The table below lists the lattice parameter a, band gap and shear modulus of 12 crystals with the cubic perovskite structure. All values were calculated with r2SCAN in the unnamed plane-wave code.

| crystal | a (Å) | band gap (eV) | shear modulus (GPa) |
|---|---|---|---|
| LaAlO3 | 3.787 | 4.0 | 144 |
| SrNbO3 | 4.038 | 0.0 | 90 |
| AlBiO3 | 3.757 | 2.1 | 130 |
| BaZrO3 | 4.205 | 3.7 | 101 |
| AlInO3 | 3.666 | 0.0 | 102 |
| CaNbO3 | 3.997 | 0.0 | 70 |
| BaNbO3 | 4.100 | 0.0 | 97 |
| CaGeO3 | 3.733 | 1.7 | 136 |
| PbTiO3 | 3.935 | 1.9 | 103 |
| KMnF3 | 4.176 | 3.3 | 31 |
| SnPbO3 | 4.076 | 2.2 | 93 |
| KPdF3 | 4.237 | 0.0 | 21 |

The lattice parameter a mostly runs against the shear modulus, so that a higher shear modulus tends to come with a smaller lattice parameter a. This does not hold for BaZrO3 and CaNbO3. Although BaZrO3 has the higher shear modulus of the two (101 GPa against 70 GPa), its lattice parameter a is larger, at 4.205 Å against 3.997 Å. Likewise, LaAlO3 has a higher shear modulus than AlInO3 (144 GPa and 102 GPa), while its lattice parameter a is larger than that of AlInO3 (3.787 Å and 3.666 Å). A steady rise in the shear modulus is seen in the series CaNbO3 70 GPa, SrNbO3 90 GPa, BaNbO3 97 GPa, where one element is replaced by the next one down its group.